This table holds calculated mean nearest-neighbour distance and surface energy for 11 films with (11-20) faces. The method is SevenNet-l3i5, and the program is SevenNet 0.13.0.

| crystal | crystal structure | film | mean nearest-neighbour distance (Å) | surface energy (J/m²) |
|---|---|---|---|---|
| MnFeNi(11-20) | P3m1 | 4.9 Å | 2.2759 | 2.2 |
| CoRh(11-20) | WC type | 6.5 Å | 2.4043 | 2.1 |
| Al4CoAg(11-20) | R-3m | 4.1 Å | 2.3593 | 1.2 |
| Ga2PN(11-20) | R3m | 3.5 Å | 1.9680 | 0.3 |
| Cd2SeS(11-20) | R-3m | 7.9 Å | 2.5777 | 0.4 |
| ZrWC(11-20) | P3m1 | 4.7 Å | 2.1189 | 2.9 |
| Al2Ga3As3P2(11-20) | R3m | 4.0 Å | 2.3712 | 0.6 |
| ScAlO3(11-20) | R3c | 5.1 Å | 1.8963 | 1.3 |
| MgCdS2(11-20) | P3m1 | 8.1 Å | 2.4441 | 0.4 |
| FeNiPt(11-20) | P3m1 | 5.3 Å | 2.3941 | 1.4 |
| Ga2CO(11-20) | R3m | 6.6 Å | 1.9351 | 1.2 |

The mean nearest-neighbour distance ranges from 1.8963 Å for ScAlO3(11-20) up to 2.5777 Å for Cd2SeS(11-20). No clear link between the mean nearest-neighbour distance and the surface energy shows up in these rows.